## Mean nearest-neighbour distance and maximum zone-centre phonon frequency without LO shift in a set of crystals that contain gallium

For this report, the mean nearest-neighbour distance and maximum zone-centre phonon frequency without LO shift of 10 crystals that contain gallium were calculated with PET-MAD-S 1.6+D3(BJ) using UPET, and the results are collected in the following table. It should be said that the mean atomic mass does not come from the calculations but simply from the formula of each crystal.

```
crystal        structure  mean nearest-neighbour distance (Å)  mean atomic mass (u)  max. phonon at Γ, no LO shift (cm⁻¹)
Sc2GaInB2N6           C2                                1.700                  31.7                                1707.8
GaSb         zinc blende                                2.643                  95.7                                 227.0
Al3Ga5Te8           P3m1                                2.563                  90.6                                 393.3
ScZnGaO4             R3m                                1.960                  34.9                                 674.3
GaS                 R-3m                                2.328                  50.9                                 361.5
GaBiTeSe2            R3m                                2.790                 112.8                                 189.3
Ga3AlN4            P-43m                                1.908                  36.5                                 715.8
GaAlN2            P4/mmm                                2.057                  31.2                                 666.4
GaIn5Se6              Cm                                2.594                  93.1                                 258.9
AlGaO3               R-3                                1.874                  28.9                                 725.7
```

The maximum zone-centre phonon frequency without LO shift ranges from 189.3 cm⁻¹ for GaBiTeSe2, which has the lowest maximum zone-centre phonon frequency without LO shift, up to 1707.8 cm⁻¹ for Sc2GaInB2N6, which has the highest maximum zone-centre phonon frequency without LO shift. The maximum zone-centre phonon frequency without LO shift and the mean nearest-neighbour distance appear to be inversely linked, since a higher maximum zone-centre phonon frequency without LO shift generally comes with a smaller mean nearest-neighbour distance in this set. One exception can be seen when comparing Al3Ga5Te8 with GaS. Although Al3Ga5Te8 has the higher maximum zone-centre phonon frequency without LO shift (393.3 cm⁻¹ against 361.5 cm⁻¹), its mean nearest-neighbour distance of 2.563 Å is larger than that of GaS, which is 2.328 Å. Among the 3 crystals that contain nitrogen, the maximum zone-centre phonon frequency without LO shift averages 1030.0 cm⁻¹, whereas the other crystals average 404.3 cm⁻¹.